Gap between filled and empty levels and maximum atomic spin moment of point defects in crystals that contain oxygen

The table lists the gap between filled and empty levels and maximum atomic spin moment of 6 point defects in crystals that contain oxygen, as calculated with DD-RSH-CAM in the unnamed plane-wave code. The crystal structures had been relaxed with PBEsol before these calculations.

| crystal | crystal structure | defect | gap between filled and empty levels (eV) | max. spin moment of an atom (μB) |
|---|---|---|---|---|
| ZrO2 | P2_1/c | Rh-doped, cell of 24 atoms | 3.5 | 0.69 |
| SiO2 | C2 | 12.5% Sb | 5.5 | 0.25 |
| BaNiO3 | P6_3mc | Cu-doped, cell of 30 atoms | 0.0 | 1.35 |
| Ba2LaNbO6 | I4/m | La vacancy, cell of 39 atoms | 2.0 | 0.65 |
| NiO | R-3m | Mn-doped, cell of 28 atoms | 3.5 | 4.40 |
| KNbO3 | P4mm | Hf-doped, cell of 30 atoms | 0.0 | 0.16 |

No clear relation between maximum atomic spin moment and gap between filled and empty levels is seen in this table.